For 12 crystals of space group P3m1, the formation energy, volume per atom and density were computed with PBE. The program used was Quantum ESPRESSO. The table summarises the results. The mean atomic mass given in the table is not a result of the calculations. It follows directly from the chemical formula.

```
crystal    mean atomic mass (u)  formation energy (eV/atom)  volume per atom (Å³)  density (g/cm³)
YAlGaN3                      38                     −0.7884                10.994            5.730
CoNiRuSi6                    43                     −0.3656                13.766            5.190
Nb3VSiC3                     49                     −0.5658                12.041            6.788
HfCuN2                       68                     −0.5999                11.914            9.410
MgZnCd2O4                    47                     −1.4572                14.552            5.399
ScBSb2                       75                      0.1921                23.260            5.341
ZnHgSe2                     106                     −0.4175                26.994            6.519
Si3Sn                        51                      0.1556                23.961            3.517
ZnAg2SnH8                    34                      0.4638                15.359            3.675
TiMoC2                       42                     −0.2107                10.613            6.565
GaIn2SbP2                    81                     −0.1341                27.656            4.834
Hf2Mo2CN3                    75                     −0.6405                11.232           11.142
```

The table suggests an inverse connection between density and volume per atom. Crystals with a higher density usually show a smaller volume per atom. Not every crystal fits this picture. For ZnHgSe2 the density is 6.519 g/cm³, which is higher than the 5.190 g/cm³ of CoNiRuSi6, but for CoNiRuSi6 the volume per atom is 13.766 Å³, and that of ZnHgSe2, 26.994 Å³, is larger. ZnHgSe2 is denser than CoNiRuSi6 even though its volume per atom is larger. The reason is that its atoms are heavier on average, with a mean atomic mass of 106 u against 43 u. Density is the mean atomic mass divided by the volume per atom, so the heavier atoms more than make up for the extra volume. Of the crystals in the table, GaIn2SbP2 has the largest volume per atom, 27.656 Å³, and TiMoC2 has the smallest, 10.613 Å³.